Crystals that contain erbium: volume per atom, density and maximum atomic spin moment

We calculated the volume per atom, density and maximum atomic spin moment of 8 crystals that contain erbium with PBE, using the unnamed code. The results are collected in the table.

<table>
<tr><th>crystal</th><th>structure</th><th>volume per atom (Å³)</th><th>density (g/cm³)</th><th>max. spin moment of an atom (μB)</th></tr>
<tr><td>ErAl2</td><td>cubic Laves</td><td>20.4</td><td>6.0</td><td>2.552</td></tr>
<tr><td>LiErTa</td><td>P6_3/mmc</td><td>21.0</td><td>9.3</td><td>2.563</td></tr>
<tr><td>ErTlTeSe</td><td>R3m</td><td>32.1</td><td>7.5</td><td>2.611</td></tr>
<tr><td>ErNbInC</td><td>P6_3mc</td><td>18.5</td><td>8.7</td><td>2.671</td></tr>
<tr><td>LaErO3</td><td>P3m1</td><td>15.1</td><td>7.8</td><td>2.868</td></tr>
<tr><td>ErVO4</td><td>I4_1/amd</td><td>13.5</td><td>5.8</td><td>2.872</td></tr>
<tr><td>RbErO2</td><td>R-3m</td><td>17.3</td><td>6.8</td><td>2.872</td></tr>
<tr><td>GdErV2O8</td><td>I-4m2</td><td>13.8</td><td>5.6</td><td>6.822</td></tr>
</table>

There was a general trend in the table for the maximum atomic spin moment to be smaller when the volume per atom was larger. An exception to this was found in ErTlTeSe compared with ErAl2: 32.1 Å³ against 20.4 Å³ for the volume per atom, which is larger for ErTlTeSe, but 2.611 μB against 2.552 μB for the maximum atomic spin moment, which is larger for ErTlTeSe. We split the table into the 4 crystals that contain oxygen and the rest. Their mean maximum atomic spin moments were 3.858 μB and 2.599 μB. PBE usually gives volumes slightly larger than measured, and so densities slightly too low. Calculations of this kind do not show whether all of these crystals can be made, and some of them exist only on paper.